Elemental crystals and their calculated mean nearest-neighbour distance and transverse speed of sound

Below are the mean nearest-neighbour distance and transverse speed of sound of 8 elemental crystals. They were calculated with r2SCAN. The program was GPAW.

| crystal | structure | mean nearest-neighbour distance (Å) | transverse speed of sound (km/s) |
|---|---|---|---|
| Pb | hcp | 3.47 | 0.9 |
| C | R-3 | 1.49 | 11.9 |
| Cu | hcp | 2.54 | 2.4 |
| Si | Ia-3 | 2.32 | 5.5 |
| As | Pm-3m | 2.71 | 2.8 |
| C | P4_32_12 | 1.57 | 12.0 |
| Si | C2/m | 2.34 | 5.2 |
| Ti | hcp | 2.87 | 3.4 |

C (P4_32_12) has the highest transverse speed of sound in the table, at 12.0 km/s. Pb has the lowest, at 0.9 km/s. As a rule, a larger mean nearest-neighbour distance goes with a lower transverse speed of sound in this table. Ti and Cu go against this tendency. The mean nearest-neighbour distance of Ti is larger, at 2.87 Å against 2.54 Å. Yet its transverse speed of sound is higher, at 3.4 km/s against 2.4 km/s.